Table of density of states near the Fermi level and volume per atom for crystals that contain hafnium

Calculations with PBEsol, performed in VASP, yield the density of states near the Fermi level and volume per atom of the 12 crystals that contain hafnium listed below. The column of mean atomic masses does not derive from the calculations. It follows from the composition given by the formula.

```
crystal            mean atomic mass (u)  DOS within 0.2 eV of the Fermi level (states/eV per atom)  volume per atom (Å³)
ZrHf2TaSi4 (Pmm2)                 92.69                                                        0.4                 16.85
ZrHf2CN (R3m)                     94.84                                                        0.7                 14.36
HfTaNb2C2 (P3m1)                  94.88                                                        0.7                 14.18
Zr2HfTiN2 (Pm)                    72.80                                                        0.5                 14.64
HfTiSi (P4/nmm)                   84.81                                                        0.8                 16.72
HfPd2Si2 (I4/mmm)                 89.50                                                        0.5                 15.38
BaHfFeO4 (I4mm)                   62.24                                                        0.3                 13.13
Hf2TiCrN4 (Pmm2)                  64.11                                                        0.4                 10.22
HfTiNb2C4 (R3m)                   57.53                                                        0.3                 11.03
Hf2CO (R-3m)                      96.25                                                        0.3                 11.88
HfCoNi2Si4 (Pm)                   58.39                                                        0.5                 12.84
BaHfH6 (C2/m)                     40.23                                                        0.0                  9.31
```

Of all crystals listed, ZrHf2TaSi4 has the largest volume per atom (16.85 Å³) and BaHfH6 the smallest (9.31 Å³). A higher density of states near the Fermi level goes, as a rule, with a larger volume per atom. An exception is HfTaNb2C2 compared with ZrHf2TaSi4. Although HfTaNb2C2 has the higher density of states near the Fermi level, 0.7 states/eV per atom against 0.4 states/eV per atom, its volume per atom of 14.18 Å³ is smaller than the 16.85 Å³ of ZrHf2TaSi4. The 4 crystals that contain silicon have a mean volume per atom of 15.45 Å³. For the remaining crystals the mean is 12.34 Å³.